For 7 point defects in crystals that contain aluminium we ran PBEsol calculations in VASP 6.6.1. The table shows the resulting substitution energy and density of states near the Fermi level.

```
crystal     crystal structure                      defect  substitution energy (eV)  DOS within 0.4 eV of the Fermi level (states/eV per atom)
AlIn3PN3                 P3m1  Pb-doped, cell of 32 atoms                      2.06                                                      0.151
AlGa3As2N2               P3m1  Si-doped, cell of 32 atoms                      0.79                                                      0.154
La2Al6AgAu               P4mm  In-doped, cell of 30 atoms                      0.21                                                      0.289
Al3Ag                    Cmmm  In-doped, cell of 32 atoms                      0.44                                                      0.340
Nb2AlC               P6_3/mmc  In-doped, cell of 32 atoms                      0.45                                                      0.366
Al2CuO4                spinel  Si-doped, cell of 28 atoms                     -0.28                                                      0.463
TiAl                   P4/mmm  Ga-doped, cell of 32 atoms                     -0.23                                                      0.885
```

If you compare pairs of crystals, the one with the higher density of states near the Fermi level mostly has the lower substitution energy. An example that breaks the pattern: In-doped Nb2AlC (density of states near the Fermi level 0.366 states/eV per atom, substitution energy 0.45 eV) and In-doped La2Al6AgAu (density of states near the Fermi level 0.289 states/eV per atom, substitution energy 0.21 eV). Although the density of states near the Fermi level of In-doped Nb2AlC is higher, its substitution energy is higher.